Here you will find 11 crystals of space group P6/mmm with their minimum optical phonon frequency, maximum zone-centre phonon frequency without LO shift, density of states near the Fermi level and lattice parameter a, each value calculated using LDA as implemented in the unnamed plane-wave code.

| crystal | min. optical phonon at Γ (cm⁻¹) | max. phonon at Γ, no LO shift (cm⁻¹) | DOS within 0.2 eV of the Fermi level (states/eV per atom) | a (Å) |
|---|---|---|---|---|
| WSi2 | -128.8 | 388.61 | 0.43 | 4.28 |
| Mn3Ge2Sn | 100.6 | 327.80 | 0.64 | 5.17 |
| Mn3Ge2Pb | 80.3 | 322.75 | 0.57 | 5.25 |
| ThNi2 | 92.1 | 249.82 | 1.07 | 4.02 |
| Ti | 136.5 | 224.08 | 0.97 | 4.45 |
| ThCu2 | 129.6 | 202.67 | 0.70 | 4.29 |
| SrAu5 | 43.8 | 192.48 | 0.37 | 5.53 |
| KAu5 | 63.0 | 184.94 | 0.20 | 5.60 |
| RbAu5 | 59.8 | 181.93 | 0.21 | 5.69 |
| BaAu5 | 51.6 | 176.99 | 0.44 | 5.68 |
| ThAu2 | 67.7 | 150.24 | 0.61 | 4.71 |

- The minimum optical phonon frequency spans a range from -128.8 cm⁻¹ for WSi2 up to 136.5 cm⁻¹ for Ti, which mark the lowest and highest values in the set.
- The density of states near the Fermi level mostly follows the minimum optical phonon frequency. Crystals whose minimum optical phonon frequency is higher generally show a higher density of states near the Fermi level.
- KAu5 runs against this trend. Its minimum optical phonon frequency is higher than that of WSi2 (63.0 cm⁻¹ against -128.8 cm⁻¹), yet its density of states near the Fermi level is lower (0.20 states/eV per atom against 0.43 states/eV per atom).

Negative values in this phonon table are how imaginary frequencies are listed. If one appears, the crystal is not stable in the structure given here.